We calculated the distance to the site's neighbours and substitution energy of 10 point defects in crystals that contain molybdenum with PBE+D3(BJ). The calculations were run in VASP, and the results are collected in the table below.

```
crystal      crystal structure                                                               defect  mean distance to neighbours (Å)  substitution energy (eV)
MoTeS                    P-3m1  P-doped, −0.8% biaxial strain in the (0001) plane, cell of 24 atoms                           2.4013                     1.398
VMoS4                    P-6m2                                           Nb-doped, cell of 24 atoms                           2.4239                    -0.349
NbMoSe4                  P-6m2                                            V-doped, cell of 24 atoms                           2.4933                     0.140
WMo3Se5S3                 P3m1                                           Cl-doped, cell of 36 atoms                           2.5084                     1.257
Mo4Te3Se2S3               P3m1                                           Fe-doped, cell of 36 atoms                           2.5242                     1.690
TaMoSeS3                  P3m1                                           As-doped, cell of 24 atoms                           2.5650                     1.522
TiMoSe2S2                P-6m2                                           In-doped, cell of 24 atoms                           2.5858                     3.793
TaMoS4                   P-6m2                                           Bi-doped, cell of 24 atoms                           2.6616                     5.252
WMo2Se3S3                   Cm                                           Sb-doped, cell of 27 atoms                           2.7333                     1.819
TaMoSe4                  P-6m2                                           Bi-doped, cell of 24 atoms                           2.8772                     1.912
```

The substitution energy and the distance to the site's neighbours tend to go together here. Where the substitution energy is higher, the distance to the site's neighbours is mostly larger as well. One exception is P-doped MoTeS. Its substitution energy is higher than that of V-doped NbMoSe4 (1.398 eV against 0.140 eV), yet its distance to the site's neighbours is smaller (2.4013 Å against 2.4933 Å).

The same departure from the tendency also appears for In-doped TiMoSe2S2 and Sb-doped WMo2Se3S3: the substitution energy of In-doped TiMoSe2S2 is higher (3.793 eV versus 1.819 eV), but its distance to the site's neighbours is smaller, at 2.5858 Å compared with 2.7333 Å. Averaged over the 3 crystals that contain tantalum, the substitution energy is 2.895 eV, compared with 1.393 eV for the rest. Of the crystals listed, Bi-doped TaMoS4 has the highest substitution energy, at 5.252 eV, and Nb-doped VMoS4 has the lowest substitution energy, at -0.349 eV. The defects are neutral, and their energies are for atoms exchanged with the pure elements.